**Distance to the site's neighbours and change in volume per atom of point defects in crystals that contain arsenic**

Using tblite with GFN1-xTB, the distance to the site's neighbours and change in volume per atom were calculated for 16 point defects in crystals that contain arsenic. The table below shows what came out.

```
crystal      crystal structure                                                defect  mean distance to neighbours (Å)  change in volume (%)
Al4AsP3                   Amm2                                                25% Pb                           2.7343                12.101
AlGa2As2P                   Pm                            Te-doped, cell of 24 atoms                           2.7026                 4.552
AlGa7As8                    Pm                            Te-doped, cell of 32 atoms                           2.7465                 2.760
Al4As3P                   Pmm2                            Sn-doped, cell of 32 atoms                           2.5319                 1.967
AlGaAsP                    R3m                            Sn-doped, cell of 28 atoms                           2.6851                 1.937
Ga2AsP                      Cm  11.1% Se, −0.75% biaxial strain in the (11-20) plane                           2.5554                 1.839
Ga3AlAs4                 P-4m2       8.33% Sn, +1% biaxial strain in the (001) plane                           2.7089                 0.894
Al4In4AsP7                  P2                             S-doped, cell of 32 atoms                           2.5048                 0.885
Al2Ga2SbAs3              P-4m2                            Se-doped, cell of 32 atoms                           2.4516                 0.680
GaAs                  wurtzite                            Ge-doped, cell of 36 atoms                           2.5494                 0.374
Al4Ga2AsP5                  Cm                            Sn-doped, cell of 36 atoms                           2.6429                 0.347
Al3Ga3As4P2               P3m1                            In-doped, cell of 36 atoms                           2.6326                 0.314
Al2AsP                    P3m1                            Ga-doped, cell of 48 atoms                           2.4710                 0.269
Al2Ga4As5N                  Pm                            Ge-doped, cell of 24 atoms                           2.4402                 0.072
InAs               zinc blende                            Si-doped, cell of 32 atoms                           2.3142                −1.306
Ga3As2P                     Cm                             N-doped, cell of 36 atoms                           2.1904                −2.769
```

In this table, a larger change in volume per atom mostly comes with a larger distance to the site's neighbours. We should read this as a tendency, since not every pair of crystals follows it. Sn-doped Al4As3P does not follow this pattern. Its change in volume per atom of 1.967 % is larger than the 0.347 % of Sn-doped Al4Ga2AsP5, yet its distance to the site's neighbours, 2.5319 Å, is smaller than that of Sn-doped Al4Ga2AsP5 (2.6429 Å). A second exception appears when we compare S-doped Al4In4AsP7 with In-doped Al3Ga3As4P2. The change in volume per atom of S-doped Al4In4AsP7 is 0.885 %, against 0.314 % for In-doped Al3Ga3As4P2, yet its distance to the site's neighbours of 2.5048 Å is smaller than the 2.6326 Å of In-doped Al3Ga3As4P2. The crystal with the largest change in volume per atom is Al4AsP3 with 25% Pb (12.101 %), and the one with the smallest change in volume per atom is N-doped Ga3As2P (−2.769 %).